For this exercise I calculated the volume per atom, formation energy and minimum direct gap of 19 crystals that contain hafnium with PBE, running the unnamed code, and collected the results in the table below. Unlike the other columns, the mean atomic mass needs no calculation beyond the formula. PBE usually gives volumes slightly larger than measured, and so densities that are slightly too low.

| crystal | volume per atom (Å³) | mean atomic mass (u) | formation energy (eV/atom) | minimum direct gap (eV) |
|---|---|---|---|---|
| HfPtSe2S2 (Imm2) | 23.102 | 99.27 | -0.828 | 0.5 |
| Zr3HfSe8 (Pmm2) | 24.180 | 90.33 | -1.067 | 0.5 |
| HfSnS4 (Imma) | 24.189 | 70.91 | -0.917 | 0.3 |
| HfTi2Pb3O9 (P4/mmm) | 13.188 | 69.32 | -2.326 | 1.7 |
| HfGeO3 (cubic perovskite) | 13.877 | 59.82 | -2.089 | 1.8 |
| Hf3TiO8 (Amm2) | 11.130 | 59.28 | -3.257 | 2.9 |
| BaSrZrHfO6 (Pmmm) | 14.701 | 59.07 | -3.284 | 3.5 |
| BaHfTiSnO6 (F-43m) | 13.562 | 57.84 | -2.738 | 2.5 |
| ZrHfO4 (R-3m) | 11.098 | 55.62 | -3.360 | 3.6 |
| ZrHfO4 (Pc) | 11.922 | 55.62 | -3.441 | 3.9 |
| HfSn3O8 (Immm) | 12.677 | 55.22 | -2.053 | 1.5 |
| HfMoO5 (I4mm) | 19.480 | 50.63 | -2.444 | 1.0 |
| HfTiO4 (P-4m2) | 10.784 | 48.39 | -3.110 | 2.4 |
| HfTiZn2O6 (C2/m) | 12.720 | 45.31 | -2.446 | 2.5 |
| HfSiO4 (I4_1/amd) | 11.067 | 45.10 | -3.138 | 5.6 |
| HfGe3O8 (Immm) | 10.602 | 43.70 | -1.978 | 1.3 |
| ZrHfSi2O8 (Pm) | 11.095 | 37.82 | -2.925 | 4.3 |
| HfTiSi2O8 (I-4m2) | 10.540 | 34.21 | -2.935 | 2.6 |
| HfSi5C6 (Pm) | 11.384 | 32.58 | -0.136 | 1.5 |

- Of all entries, HfSnS4 has the largest volume per atom, at 24.189 Å³, and HfTiSi2O8 the smallest, at 10.540 Å³.
- A larger volume per atom tends to come with a higher mean atomic mass here, although the pattern is not strict.
- Not every pair fits. The mean atomic mass of HfMoO5 is lower than that of Hf3TiO8 (50.63 u against 59.28 u), although the volume per atom of HfMoO5 is larger (19.480 Å³ against 11.130 Å³).
- The same happens with HfSi5C6 and HfTiO4. Although the volume per atom of HfSi5C6 is larger than that of HfTiO4 (11.384 Å³ and 10.784 Å³), the mean atomic mass of HfSi5C6 is lower: 32.58 u compared with 48.39 u.
- Averaged over the 15 crystals that contain oxygen, the volume per atom is 12.563 Å³, against 20.714 Å³ for the rest.